The following table gives lattice parameter c and heat capacity at 300 K for 7 crystals of space group I4/mmm that contain phosphorus. These are calculated values, obtained with VASP 6.6.1 at the PBEsol level. Mean atomic masses are taken from the formulae rather than from the calculations.

\begin{tabular}{lrrr}
\hline
crystal & c (Å) & mean atomic mass (u) & isobaric heat capacity at 300 K (J/(K·mol of atoms)) \\
\hline
LiNi2P2 & 9.09 & 37.25 & 22.5 \\
CaRu2P2 & 9.64 & 60.83 & 22.5 \\
KRh2P2 & 12.91 & 61.37 & 23.0 \\
CaRh2P2 & 9.65 & 61.57 & 23.4 \\
SrRu2P2 & 11.01 & 70.34 & 22.6 \\
LaRu2P2 & 10.57 & 80.60 & 22.8 \\
BaRh2P2 & 12.56 & 81.02 & 23.5 \\
\hline
\end{tabular}

For the 3 entries that contain rhodium, the mean heat capacity at 300 K is 23.3 J/(K·mol of atoms). The remaining entries have a mean of 22.6 J/(K·mol of atoms). There is a general tendency for the mean atomic mass to be higher where the heat capacity at 300 K is higher.

KRh2P2 and SrRu2P2 are an exception: the heat capacity at 300 K of KRh2P2 is higher (23.0 J/(K·mol of atoms) against 22.6 J/(K·mol of atoms)), but its mean atomic mass of 61.37 u is lower than that of SrRu2P2 (70.34 u). Another departure from the trend is seen with CaRh2P2 and LaRu2P2. The heat capacity at 300 K of CaRh2P2 is higher than that of LaRu2P2 (23.4 J/(K·mol of atoms) against 22.8 J/(K·mol of atoms)), but the mean atomic mass of CaRh2P2 is lower, at 61.57 u compared with 80.60 u.